In this example, the unnamed code and PBE were used to calculate the volume per atom and density for 11 crystals of three elements, and the results are collected in the table below. Strictly speaking, the mean atomic mass is not a result of these calculations but a value that follows from the formula. With PBE, volumes are usually a little larger than measured ones, so the densities are a little too low.

| crystal | structure | volume per atom (Å³) | density (g/cm³) | mean atomic mass (u) |
|---|---|---|---|---|
| HgPt3Ru | P4mm | 24.8 | 11.880 | 177 |
| TaRuGe3 | Cmmm | 18.6 | 8.931 | 100 |
| TaNbSb3 | cubic perovskite | 29.6 | 7.171 | 128 |
| Bi2Te2O3 | P1 | 25.9 | 6.608 | 103 |
| Tl3ICl2 | Amm2 | 41.2 | 5.445 | 135 |
| Mg2Zn3O | P-3m1 | 14.7 | 4.923 | 43 |
| V2AlC | P-3m1 | 12.2 | 4.786 | 35 |
| YAl2N3 | R-3m | 17.5 | 2.932 | 31 |
| MgSi2N2 | P-3m1 | 13.9 | 2.584 | 22 |
| KBaCl3 | P6_3/mmc | 41.1 | 2.287 | 57 |
| Li3Si2N | P-62m | 22.7 | 1.110 | 15 |

One trend stands out: when the volume per atom is larger, the mean atomic mass is in most cases higher too. Looking closely, KBaCl3 and HgPt3Ru do not fit the pattern. The volume per atom is 41.1 Å³ for KBaCl3 and 24.8 Å³ for HgPt3Ru, while the mean atomic mass is 57 u for KBaCl3 and 177 u for HgPt3Ru, so the mean atomic mass of KBaCl3 is lower. For a further exception, take Li3Si2N and Mg2Zn3O. You would expect Li3Si2N, with the larger volume per atom of 22.7 Å³ against 14.7 Å³, to follow the trend. Its mean atomic mass, however, is lower: 15 u for Li3Si2N compared with 43 u for Mg2Zn3O. A quick scan shows that the volume per atom ranges from 12.2 Å³ for V2AlC up to 41.2 Å³ for Tl3ICl2. Two crystals, Tl3ICl2 and KBaCl3, have nearly equal volume per atom (41.2 Å³, 41.1 Å³). Their mean atomic mass, on the other hand, is clearly different: 135 u compared with 57 u.